Cobalt-doped crystals: calculated change in volume per atom, gap between filled and empty levels and maximum atomic spin moment

Using the unnamed code at the r2SCAN+rVV10 level, we calculated the change in volume per atom, gap between filled and empty levels and maximum atomic spin moment of 8 cobalt-doped crystals. The results are tabulated below.

| crystal | crystal structure | defect | change in volume (%) | gap between filled and empty levels (eV) | max. spin moment of an atom (μB) |
|---|---|---|---|---|---|
| Cu2ZnSnS4 | I-4 | Co-doped, cell of 40 atoms | −1.95 | 0.000 | 2.04 |
| CuHClF | R3m | Co-doped, −1% biaxial strain in the (0001) plane, cell of 32 atoms | −1.57 | 0.286 | 1.84 |
| LiTaO3 | R3c | Co-doped, cell of 40 atoms | −1.36 | 0.000 | 2.54 |
| Bi2SeO2 | I4/mmm | Co-doped, cell of 25 atoms | −1.21 | 0.702 | 1.68 |
| MoSe2 | P6_3/mmc | Co-doped, cell of 24 atoms | −0.06 | 0.000 | 1.85 |
| BaCu2O2 | I4_1/amd | Co-doped, cell of 30 atoms | 0.22 | 0.993 | 1.80 |
| SiC | P3m1 | Co-doped, cell of 40 atoms | 0.24 | 0.000 | 1.04 |
| CsLiMoO4 | F-43m | Co-doped, cell of 28 atoms | 1.65 | 0.000 | 2.13 |

The change in volume per atom does not appear to follow the maximum atomic spin moment in any consistent way here. Co-doped CuHClF and Co-doped MoSe2 have almost the same maximum atomic spin moment (1.84 μB and 1.85 μB) but clearly different values of change in volume per atom (−1.57 % and −0.06 %).